### Table of crystals of three elements with computed mean nearest-neighbour distance, density and density of states near the Fermi level

We computed mean nearest-neighbour distance, density and density of states near the Fermi level with PBEsol in Quantum ESPRESSO for 9 crystals of three elements, and the table gives the results. The mean atomic mass in the table is not a calculated result: it follows directly from the chemical formula.

| crystal | structure | mean nearest-neighbour distance (Å) | density (g/cm³) | mean atomic mass (u) | DOS within 0.2 eV of the Fermi level (states/eV per atom) |
|---|---|---|---|---|---|
| YCuO3 | cubic perovskite | 2.02 | 6.39 | 40 | 0.2 |
| Zr4TaC5 | I4/mmm | 2.27 | 8.17 | 61 | 0.2 |
| Al2CoAg | P4/mmm | 2.54 | 6.74 | 55 | 0.4 |
| ScTiO3 | R3c | 2.00 | 4.31 | 28 | 0.4 |
| TiVO4 | I-4m2 | 1.91 | 4.12 | 27 | 0.5 |
| TaVO4 | Cmmm | 1.98 | 7.59 | 49 | 0.6 |
| VGaNi2 | Heusler | 2.48 | 8.44 | 60 | 0.9 |
| VCr3Si4 | R3 | 2.31 | 5.50 | 40 | 0.9 |
| Ti3Co2Cu | P4/mmm | 2.55 | 6.90 | 54 | 1.2 |

If you compare crystals two at a time, the one with the higher mean atomic mass mostly also has the higher density. The tendency does not hold for Al2CoAg compared with TaVO4. Although the mean atomic mass of Al2CoAg is higher, at 55 u against 49 u, its density of 6.74 g/cm³ is lower than the 7.59 g/cm³ of TaVO4. Al2CoAg is less dense than TaVO4 even though its atoms are heavier. The reason is that they take up more room, 13.59 Å³ per atom against 10.79 Å³.